## Elastic constant C33, elastic constant C11, density and elastic constant C12 across crystals that contain tantalum

This table covers 9 crystals that contain tantalum. Its columns give the elastic constant C33, elastic constant C11, density and elastic constant C12, computed with PET-OMat-S using UPET.

```
crystal     structure  C33 (GPa)  C11 (GPa)  density (g/cm³)  C12 (GPa)
Ta2MoN3           P-6      590.8      471.3           12.230        246
TaRuCN            P-6      438.3      227.2           11.333        269
TaSN           P4/nmm      366.8      311.0            9.716        153
Ta2NbCo8Mo       P3m1      339.1      368.7           11.324        136
Ta4W3             R3m      313.9      239.6           16.975        214
Zr2TaC2      P6_3/mmc      306.3      332.4            8.612         77
Ta3Nb4Ru7        P4mm      298.3      326.8           11.893        147
Ta3Mn3Al2         R3m      256.7      248.5           10.805        117
Li8TaO6           R-3      161.7      175.7            4.156         76
```

Now compare the elastic constant C12 with the density. Crystals whose elastic constant C12 is higher mostly have a higher density too. This is a tendency, not a strict rule. Not every pair follows this. For TaRuCN, the elastic constant C12 is 269 GPa, above the 214 GPa of Ta4W3. But the density of TaRuCN is 11.333 g/cm³, which is lower than the 16.975 g/cm³ of Ta4W3. In the table, Ta4W3 has the highest density. That value is 16.975 g/cm³. At the other end sits Li8TaO6, with 4.156 g/cm³.